For 13 crystals that contain carbon I calculated the elastic constant C13, longitudinal speed of sound, bulk modulus and formation energy with MACE-MPA-0, using MACE 0.3.16. The results are in the table. These calculations do not tell me whether all of these crystals can be made. Some of them exist only on paper.

```json
[
  {"crystal": "Si4SnC5 (I-4m2)", "C13 (GPa)": 145.36, "longitudinal speed of sound (km/s)": 9.263, "bulk modulus (GPa)": 195, "formation energy (eV/atom)": -0.0361},
  {"crystal": "NbVC (P4/nmm)", "C13 (GPa)": 147.97, "longitudinal speed of sound (km/s)": 8.200, "bulk modulus (GPa)": 276, "formation energy (eV/atom)": -0.4356},
  {"crystal": "Zr2VCN2 (I4mm)", "C13 (GPa)": 125.44, "longitudinal speed of sound (km/s)": 7.954, "bulk modulus (GPa)": 233, "formation energy (eV/atom)": -1.1719},
  {"crystal": "HfTi2CN2 (I4mm)", "C13 (GPa)": 144.68, "longitudinal speed of sound (km/s)": 7.923, "bulk modulus (GPa)": 277, "formation energy (eV/atom)": -1.5555},
  {"crystal": "Hf2TiC2N (I4mm)", "C13 (GPa)": 127.58, "longitudinal speed of sound (km/s)": 7.080, "bulk modulus (GPa)": 275, "formation energy (eV/atom)": -1.2670},
  {"crystal": "ZrMoCN (P3m1)", "C13 (GPa)": 169.35, "longitudinal speed of sound (km/s)": 6.966, "bulk modulus (GPa)": 235, "formation energy (eV/atom)": -0.5089},
  {"crystal": "HfTa2C3 (I4/mmm)", "C13 (GPa)": 155.71, "longitudinal speed of sound (km/s)": 6.872, "bulk modulus (GPa)": 343, "formation energy (eV/atom)": -0.8051},
  {"crystal": "TaMoC2 (P-6m2)", "C13 (GPa)": 260.63, "longitudinal speed of sound (km/s)": 6.700, "bulk modulus (GPa)": 361, "formation energy (eV/atom)": -0.1990},
  {"crystal": "TiTaSiC (P4/mmm)", "C13 (GPa)": 58.05, "longitudinal speed of sound (km/s)": 6.108, "bulk modulus (GPa)": 174, "formation energy (eV/atom)": -0.0905},
  {"crystal": "Nb2RuC (P6_3/mmc)", "C13 (GPa)": 169.84, "longitudinal speed of sound (km/s)": 5.968, "bulk modulus (GPa)": 222, "formation energy (eV/atom)": -0.3433},
  {"crystal": "TiWSiC (R3m)", "C13 (GPa)": 119.39, "longitudinal speed of sound (km/s)": 5.738, "bulk modulus (GPa)": 187, "formation energy (eV/atom)": -0.4369},
  {"crystal": "LiGaC (P6_3/mmc)", "C13 (GPa)": 7.74, "longitudinal speed of sound (km/s)": 5.243, "bulk modulus (GPa)": 76, "formation energy (eV/atom)": 0.2349},
  {"crystal": "Zr3C (P6_322)", "C13 (GPa)": 77.96, "longitudinal speed of sound (km/s)": 5.109, "bulk modulus (GPa)": 112, "formation energy (eV/atom)": -0.4166}
]
```

Of all entries, TaMoC2 comes out with the highest elastic constant C13 (260.63 GPa). The lowest elastic constant C13 is that of LiGaC, at 7.74 GPa. On the whole, the elastic constant C13 is higher where the bulk modulus is higher. One pair that does not fit is HfTi2CN2 (bulk modulus 277 GPa, elastic constant C13 144.68 GPa) and Nb2RuC (bulk modulus 222 GPa, elastic constant C13 169.84 GPa). The bulk modulus of HfTi2CN2 is higher, and still its elastic constant C13 is lower.